### Gallium vacancies: defect formation energy, maximum shift of a host atom and outward shift of the neighbours

Here we list 10 gallium vacancies together with their defect formation energy, maximum shift of a host atom and outward shift of the neighbours. The values are results of MACE-MPA-0 calculations that we run in MACE 0.3.16.

\begin{tabular}{lrrrrr}
\hline
crystal & crystal structure & defect & defect formation energy (eV) & max. shift of a host atom (Å) & mean outward shift of neighbours (Å) \\
\hline
Ga4SbAs3 & R3m & Ga vacancy (site 3 of 4), cell of 31 atoms & 2.1 & 0.293 & -0.2 \\
GaAl3N4 & C222 & Ga vacancy, −2.4\% biaxial strain in the (110) plane, cell of 31 atoms & 7.0 & 0.135 & 0.1 \\
GaBAs2 & R3m & Ga vacancy, cell of 27 atoms & 1.0 & 0.417 & -0.3 \\
Al2Ga2InAs5 & R3m & Ga vacancy (site 2 of 2), cell of 29 atoms & 2.8 & 0.292 & -0.2 \\
GaAlP2 & R3m & Ga vacancy, cell of 27 atoms & 2.8 & 0.127 & -0.1 \\
AlGaO3 & R32 & Ga vacancy, cell of 39 atoms & 8.9 & 0.232 & 0.1 \\
GaCuS2 & R-3m & Ga vacancy, cell of 27 atoms & 0.9 & 0.230 & 0.2 \\
Al2Ga2SnO8 & C2/m & Ga vacancy, cell of 38 atoms & 9.9 & 0.269 & 0.1 \\
Ga2CdGeN4 & I-4 & Ga vacancy (site 1 of 2), cell of 31 atoms & 6.0 & 0.161 & 0.1 \\
GaInSe2 & – & Ga vacancy, sheet, cell of 31 atoms & 1.9 & 1.287 & -0.6 \\
\hline
\end{tabular}

- In most cases, a larger maximum shift of a host atom goes together with a smaller outward shift of the neighbours.
- One departure is seen for the Ga vacancy in GaCuS2, whose maximum shift of a host atom of 0.230 Å is larger than the 0.127 Å of the Ga vacancy in GaAlP2, while its outward shift of the neighbours of 0.2 Å is larger than the -0.1 Å of the Ga vacancy in GaAlP2.
- The maximum shift of a host atom ranges from 0.127 Å for the Ga vacancy in GaAlP2 to 1.287 Å for the Ga vacancy in GaInSe2.

Each defect is neutral, and its energy counts atoms exchanged with the pure elements.